## Calculated minimum direct gap, effective electron mass, formation energy and mean nearest-neighbour distance of crystals that contain indium

We calculated the minimum direct gap, effective electron mass, formation energy and mean nearest-neighbour distance of 8 crystals that contain indium with PBE, using GPAW. The values are collected below.

\begin{tabular}{lrrrrr}
\hline
crystal & structure & minimum direct gap (eV) & electron mass (mₑ) & formation energy (eV/atom) & mean nearest-neighbour distance (Å) \\
\hline
In2BAsP2 & Imm2 & 0.5 & 0.3 & -0.09 & 2.2104 \\
In2HgSe4 & I-4 & 0.6 & 0.1 & -0.48 & 2.6474 \\
Zn2In2O5 & P6\_3/mmc & 0.8 & 0.1 & -1.42 & 2.0390 \\
RbInTe2 & I4/mcm & 1.4 & 0.3 & -0.71 & 3.0804 \\
In3BiO6 & R3 & 2.3 & 0.9 & -1.42 & 2.1814 \\
HfIn2GeO7 & Cm & 2.4 & 0.4 & -2.03 & 1.9128 \\
AlInO3 & R32 & 2.6 & 0.3 & -2.16 & 1.9934 \\
Na2InBr2Cl & P3m1 & 3.0 & 0.8 & -1.39 & 3.0108 \\
\hline
\end{tabular}

Of all entries, RbInTe2 reaches the largest mean nearest-neighbour distance with 3.0804 Å, while HfIn2GeO7 stays at 1.9128 Å, the smallest value listed. There is a general tendency for the formation energy to be higher in crystals where the mean nearest-neighbour distance is larger.

RbInTe2 and In2BAsP2 break the pattern. RbInTe2 has the larger mean nearest-neighbour distance, 3.0804 Å to 2.2104 Å, but its formation energy is lower, −0.71 eV/atom to −0.09 eV/atom. In2BAsP2 and In3BiO6 have nearly the same mean nearest-neighbour distance (2.2104 Å and 2.1814 Å) but clearly different formation energies (−0.09 eV/atom and −1.42 eV/atom). Not every crystal listed here is known to be possible to make, and some exist only as calculations.